The table below collects the calculated density and volume per atom of 12 crystals that contain iridium, obtained with RPBE in SIESTA. Unlike the other columns, the mean atomic mass comes from the formula, not from the calculations. Calculations of this kind do not show whether all of these crystals can be made, and some of them exist only on paper.

\begin{tabular}{lrrrr}
\hline
crystal & structure & mean atomic mass (u) & density (g/cm³) & volume per atom (Å³) \\
\hline
Al10Co2Cu2Ir & P4mm & 47.1 & 4.76 & 16.4 \\
Al5Ir & R-3c & 54.5 & 5.90 & 15.3 \\
RhIrO4 & Cmmm & 59.9 & 9.06 & 11.0 \\
Ni3IrSn4 & R3m & 105.4 & 9.66 & 18.1 \\
AlCoNiIr & F-43m & 84.2 & 10.91 & 12.8 \\
AlCoAgIr & F-43m & 96.5 & 10.91 & 14.7 \\
IrSi & Pnma & 110.2 & 12.57 & 14.6 \\
NbIrRu2 & Heusler & 121.8 & 13.05 & 15.5 \\
AlIr & CsCl type & 109.6 & 13.12 & 13.9 \\
PtIrSi & Pm & 138.5 & 15.42 & 14.9 \\
NiIr & P4/mmm & 125.5 & 16.02 & 13.0 \\
IrW & P4/mmm & 188.0 & 20.40 & 15.3 \\
\hline
\end{tabular}

With 18.1 Å³, Ni3IrSn4 has the largest volume per atom in the table, and RhIrO4 has the smallest, at 11.0 Å³. Across these crystals, the volume per atom does not follow the density in any evident way. Dividing the mean atomic mass by the volume per atom gives the density. If the mass is in u and the volume in Å³, the ratio must be multiplied by 1.6605 to obtain g/cm³.